# Bulk modulus and longitudinal speed of sound of crystals that contain cadmium

The table lists bulk modulus and longitudinal speed of sound for 8 crystals that contain cadmium. All values were calculated at the MACE-MPA-0 level with MACE.

| crystal | structure | bulk modulus (GPa) | longitudinal speed of sound (km/s) |
|---|---|---|---|
| CdSnSeS | P4/mmm | 50 | 3.629 |
| ZnCdFeNi | Pmm2 | 104 | 4.225 |
| CdBi2O6 | Pmn2_1 | 87 | 4.378 |
| CdZnS2 | R3m | 57 | 4.444 |
| Zn5CdO6 | P3m1 | 118 | 5.363 |
| CdCu2SnSeS3 | Cm | 57 | 4.149 |
| Zn2CdSnO4 | Pm | 68 | 3.751 |
| AlCdNi6C2 | P4/mmm | 179 | 5.829 |

Of all entries, AlCdNi6C2 has the highest longitudinal speed of sound, at 5.829 km/s, and CdSnSeS the lowest, at 3.629 km/s. The data show a general tendency for longitudinal speed of sound to increase as bulk modulus increases. One exception: bulk modulus is 104 GPa for ZnCdFeNi and 57 GPa for CdZnS2, while longitudinal speed of sound is 4.225 km/s for ZnCdFeNi and 4.444 km/s for CdZnS2, so the longitudinal speed of sound of ZnCdFeNi is lower despite its higher bulk modulus. For the 3 entries that contain tin, the mean longitudinal speed of sound is 3.843 km/s. It is 4.848 km/s for all other entries.